Indium vacancies: outward shift of the neighbours, maximum shift of a host atom and defect formation energy

This table collects calculated values for 10 indium vacancies. The properties shown are outward shift of the neighbours, maximum shift of a host atom and defect formation energy, and every value comes from PBE calculations in VASP.

```
crystal     crystal structure                                                            defect  mean outward shift of neighbours (Å)  max. shift of a host atom (Å)  defect formation energy (eV)
In4TeSeS2                   –  In vacancy (next to 1 In, 1 S and 2 Te), sheet, cell of 31 atoms                                  -0.5                          1.385                         2.092
Sc2In                P6_3/mmc                                      In vacancy, cell of 35 atoms                                  -0.2                          1.312                         0.973
In6Sb5As                P-4m2                        In vacancy (site 1 of 3), cell of 23 atoms                                  -0.3                          0.385                         2.741
Ga2In2AsP3                R3m               In vacancy (next to 1 As and 3 P), cell of 31 atoms                                  -0.3                          0.383                         3.130
GaIn3As4                P-43m                                      In vacancy, cell of 31 atoms                                  -0.3                          0.329                         3.230
GaInAsP                  P3m1                                      In vacancy, cell of 35 atoms                                  -0.2                          0.263                         3.575
GaInTe2                  P2/m                        In vacancy (site 2 of 2), cell of 23 atoms                                   0.1                          0.260                         0.483
AlGaIn3N5                 R3m                        In vacancy (site 2 of 3), cell of 29 atoms                                   0.1                          0.208                         5.611
AlGaInN3                 P3m1                        In vacancy (site 2 of 2), cell of 35 atoms                                   0.1                          0.183                         5.361
Sc4In3N7                 R-3m                        In vacancy (site 2 of 2), cell of 41 atoms                                   0.2                          0.175                         3.873
```

Comparing any two crystals in the table, the one with the higher defect formation energy will usually have the smaller maximum shift of a host atom. This is a general pattern rather than a rule without exceptions. One exception is given by the In vacancy in In6Sb5As and the In vacancy in GaInTe2, with values of defect formation energy of 2.741 eV and 0.483 eV and values of maximum shift of a host atom of 0.385 Å and 0.260 Å. Here the crystal with the higher defect formation energy, the In vacancy in In6Sb5As, has the larger maximum shift of a host atom. Likewise, the In vacancy in AlGaIn3N5 and the In vacancy in Sc4In3N7 do not fit the tendency. The defect formation energy of the In vacancy in AlGaIn3N5 (5.611 eV) is higher than that of the In vacancy in Sc4In3N7 (3.873 eV), while the maximum shift of a host atom of the In vacancy in AlGaIn3N5 (0.208 Å) is larger than the maximum shift of a host atom of the In vacancy in Sc4In3N7 (0.175 Å).